Densities of states near the Fermi level for crystals that contain lutetium

The data set covers 8 crystals that contain lutetium. Their densities of states near the Fermi level are computed values, from r2SCAN calculations run in GPAW 26.7.0. Geometry relaxation was done separately with PBE, and the resulting structures were used as they stood. The mean atomic mass is not a calculated result. It follows directly from the chemical formula.

| crystal | DOS within 0.2 eV of the Fermi level (states/eV per atom) | mean atomic mass (u) |
|---|---|---|
| CaLuAl4Ge4 (P2/m) | 0.188 | 61 |
| SrLuAl4Ge4 (P2/m) | 0.195 | 66 |
| BaLuAl4Ge4 (P2/m) | 0.212 | 71 |
| LuGa5Co (P4/mmm) | 0.268 | 83 |
| LuInAg2 (Heusler) | 0.325 | 126 |
| LuAg2 (I4/mmm) | 0.349 | 130 |
| LuZnAlPd (F-43m) | 0.377 | 93 |
| LuInAu2 (Heusler) | 0.394 | 171 |

The values of density of states near the Fermi level span from 0.188 states/eV per atom (CaLuAl4Ge4) up to 0.394 states/eV per atom (LuInAu2). Sorting the table by mean atomic mass shows that the density of states near the Fermi level is mostly higher where the mean atomic mass is higher, though not in every case. LuInAg2 and LuZnAlPd go against this tendency. The mean atomic mass of LuInAg2 is higher (126 u compared with 93 u), but its density of states near the Fermi level, at 0.325 states/eV per atom, is lower than the 0.377 states/eV per atom of LuZnAlPd. Taking only the 3 crystals that contain germanium, the mean density of states near the Fermi level comes to 0.198 states/eV per atom. The other crystals give a mean of 0.343 states/eV per atom.